The table holds calculated band gaps. It covers 7 crystals that contain oxygen. The method is TPSS, and the program is VASP 6.6.1. The structures used here come from an earlier relaxation with PBE. Unlike the other columns, the mean atomic mass needs no calculation. It is fixed by the formula.

```
crystal    structure  mean atomic mass (u)  band gap (eV)
NbSnPb2O6     P4/mmm                    72            0.0
NbRuPb2O6     P4/mmm                    70            0.0
Ir2RuWO8        Pmmm                    66            0.0
PbSb2O6        P-31m                    61            2.0
Nb2RuWO8        Cmm2                    50            0.2
LaLuAl2O6       Imm2                    46            4.6
TiAl2PbO6        R32                    41            0.9
```

The 3 crystals that contain niobium have a mean band gap of 0.1 eV. The others have a mean of 1.9 eV. The band gaps mostly run against the mean atomic masses. A crystal with a higher mean atomic mass usually has a smaller band gap. PbSb2O6 and Nb2RuWO8 are one exception to this. The mean atomic mass of PbSb2O6 is higher (61 u against 50 u). Its band gap is larger (2.0 eV against 0.2 eV).